### A comparison of maximum atomic spin moment, work function and density of states near the Fermi level among films with (110) faces

For each of 10 films with (110) faces, we calculated the maximum atomic spin moment, work function and density of states near the Fermi level with PBE, using GPAW.

```
crystal          crystal structure                    film  max. spin moment of an atom (μB)  work function (eV)  DOS within 0.2 eV of the Fermi level (states/eV per atom)
Ni5Pt(110)                    Pmmm                   8.4 Å                               0.8                 5.2                                                        1.7
Fe(110)                        fcc                   9.9 Å                               2.9                 3.9                                                        1.3
Co3Ir(110)                  Cmc2_1                  13.1 Å                               1.9                 4.8                                                        1.2
Co2PdPt(110)                  Pmmm                   6.5 Å                               2.0                 5.1                                                        1.1
MnCo2Au(110)                  Pmm2                   8.6 Å                               3.7                 4.5                                                        0.8
NbMn2Al(110)               Heusler                   4.2 Å                               2.2                 4.3                                                        0.8
MnZn2Cu(110)                P4/mmm                   5.8 Å                               3.4                 4.3                                                        0.6
MnCrTe2(110)                P4/mmm                   5.7 Å                               4.1                 4.2                                                        0.6
CoPtMo2Si2(110)                  –  8 Å, Pt at the surface                               0.7                 4.8                                                        0.5
Ti2CrN3(110)                I4/mmm                   4.2 Å                               2.4                 3.1                                                        0.4
```

Crystals with a larger work function tend to have a smaller maximum atomic spin moment, though not without exceptions. Compare MnCo2Au(110) and Ti2CrN3(110). The work function of MnCo2Au(110) (4.5 eV) is larger than that of Ti2CrN3(110) (3.1 eV), but the maximum atomic spin moment of MnCo2Au(110) (3.7 μB) is larger than that of Ti2CrN3(110) (2.4 μB). The 3 crystals that contain platinum have a mean work function of 5.0 eV, compared with 4.2 eV for the rest. Ti2CrN3(110) and Ni5Pt(110) mark the lower and upper limits of the work function, with 3.1 eV and 5.2 eV respectively.